The following entries cover 11 films that contain tantalum. Their work function and surface energy are calculated values, obtained with LDA in SIESTA 5.4.2.

<table>
<tr><th>crystal</th><th>crystal structure</th><th>film</th><th>work function (eV)</th><th>surface energy (J/m²)</th></tr>
<tr><td>TaW2(001)</td><td>Fmmm</td><td>13.5 Å</td><td>4.7</td><td>3.769</td></tr>
<tr><td>TaV2W3(010)</td><td>Cmmm</td><td>4.4 Å</td><td>4.6</td><td>3.442</td></tr>
<tr><td>HfTaSi4(100)</td><td>Pmma</td><td>7.2 Å</td><td>4.5</td><td>1.715</td></tr>
<tr><td>TaMoN2(10-10)</td><td>P-3m1</td><td>9.9 Å</td><td>4.3</td><td>2.630</td></tr>
<tr><td>TaN(10-10)</td><td>P-62m</td><td>16.5 Å</td><td>4.2</td><td>3.339</td></tr>
<tr><td>Ta2VC3(001)</td><td>Immm</td><td>4.6 Å</td><td>4.1</td><td>4.270</td></tr>
<tr><td>Ta2VCN2(010)</td><td>Amm2</td><td>8.9 Å</td><td>4.1</td><td>4.125</td></tr>
<tr><td>TaMoC2(11-20)</td><td>P-6m2</td><td>8.8 Å</td><td>3.9</td><td>3.647</td></tr>
<tr><td>TaC(001)</td><td>rock salt</td><td>13.4 Å</td><td>3.8</td><td>2.016</td></tr>
<tr><td>HfTaC2(110)</td><td>P4/mmm</td><td>6.8 Å</td><td>3.5</td><td>2.035</td></tr>
<tr><td>YTaC2(10-10)</td><td>R-3m</td><td>3.8 Å</td><td>3.0</td><td>3.340</td></tr>
</table>

The work function ranges from 3.0 eV for YTaC2(10-10) to 4.7 eV for TaW2(001). Within this set, knowing the surface energy of a crystal says little about its work function.